Computed band gap and volume per atom across crystals of space group C2/m that contain fluorine

This table collects 17 crystals of space group C2/m that contain fluorine. Their band gap and volume per atom were calculated with VASP at the PBEsol level.

\begin{tabular}{lrr}
\hline
crystal & band gap (eV) & volume per atom (Å³) \\
\hline
Li2HF & 4.83 & 8.02 \\
InCuF4 & 0.15 & 13.97 \\
Mg3CdF8 & 5.17 & 11.92 \\
Li4AgF5 & 2.71 & 9.74 \\
Bi4N3F3 & 0.00 & 16.81 \\
Sb4N3F3 & 0.18 & 15.34 \\
Cd2HgF6 & 1.96 & 13.47 \\
Ba4P2ClF & 0.96 & 31.60 \\
Zn3CdF8 & 2.98 & 12.48 \\
LiAgF & 0.00 & 13.91 \\
Mg3ZnF8 & 5.61 & 11.09 \\
Be3CdF8 & 5.19 & 9.16 \\
InSbOF5 & 0.56 & 15.75 \\
CsCrF3 & 0.62 & 19.38 \\
InBiOF5 & 0.00 & 14.63 \\
Li6H5F & 3.70 & 7.95 \\
As4N3F3 & 0.33 & 13.01 \\
\hline
\end{tabular}

Of all entries, Li6H5F has the smallest volume per atom and Ba4P2ClF the largest, at 7.95 Å³ and 31.60 Å³ respectively. There is a general trend in the table for the volume per atom to be smaller where the band gap is larger. The trend does not hold for Ba4P2ClF and LiAgF. Ba4P2ClF has a larger band gap than LiAgF (0.96 eV and 0.00 eV). Its volume per atom of 31.60 Å³ is still larger than the 13.91 Å³ of LiAgF.